We calculate the band gaps of 16 crystals that contain gallium with rSCAN, using VASP 6.6.1, and collect the results in the table below. A relaxation with PBE provides the crystal structures for these calculations. The column for mean atomic mass comes from the formula alone.

```
crystal             mean atomic mass (u)  band gap (eV)
CaGa2Si2O8 (P-3c1)                    28           4.40
GaAlN2 (R3m)                          31           3.02
Ga2CO (R3m)                           42           0.00
AlGaInN3 (I4mm)                       42           0.45
GaP (R-3m)                            50           1.04
AgGaS2 (I-42d)                        60           1.25
AlGa2As3 (P3m1)                       65           0.88
GaIn2P3 (C222_1)                      65           1.14
AlGa2SbAs2 (Imm2)                     73           0.54
GaAlSb2 (P-4m2)                       85           0.62
Ga5Sb4P (R3m)                         87           0.00
Ga3InSb4 (Pmm2)                      101           0.00
Ta2Ga3Ag3 (P-4m2)                    112           0.00
GaInBiI (P6_3mc)                     130           0.00
Ta3Ga2 (P4/mbm)                      136           0.00
GaPb4 (I4/mmm)                       180           0.00
```

The table shows a tendency for band gap to fall where mean atomic mass rises. Compare GaAlSb2 with Ga2CO: GaAlSb2 has the higher mean atomic mass, 85 u against 42 u, while its band gap of 0.62 eV is larger than the 0.00 eV of Ga2CO.

Calculations of this kind do not show whether all of these crystals can be made, and some of them exist only on paper.